# Films with (001) faces: ionisation energy and band gap

For 6 films with (001) faces, the table gives the ionisation energy and band gap, as calculated with vdW-DF-C09 in SIESTA 5.4.2. Structural relaxation was done separately, with PBEsol.

```
crystal       crystal structure              film  ionisation energy (eV)  band gap (eV)
Si(001)                    C2/m  11.0 Å, H-capped                     5.0           1.02
TiO2(001)              I4_1/amd             4.8 Å                     6.0           1.82
SrZnO2(001)                Pnma            16.9 Å                     5.0           2.04
Mg2ZnO3(001)               C2/m            17.0 Å                     5.5           2.19
SiGeO4(001)                P2_1             7.0 Å                     8.0           3.06
HfO2(001)                  Pbca            15.1 Å                     7.2           3.30
```

The largest band gap belongs to HfO2(001), at 3.30 eV. The smallest belongs to Si(001), at 1.02 eV. The ionisation energy tends to be higher where the band gap is larger. This does not hold for SrZnO2(001) and TiO2(001). The band gap of SrZnO2(001), 2.04 eV, exceeds the 1.82 eV of TiO2(001), but the ionisation energy of SrZnO2(001) is lower: 5.0 eV against 6.0 eV.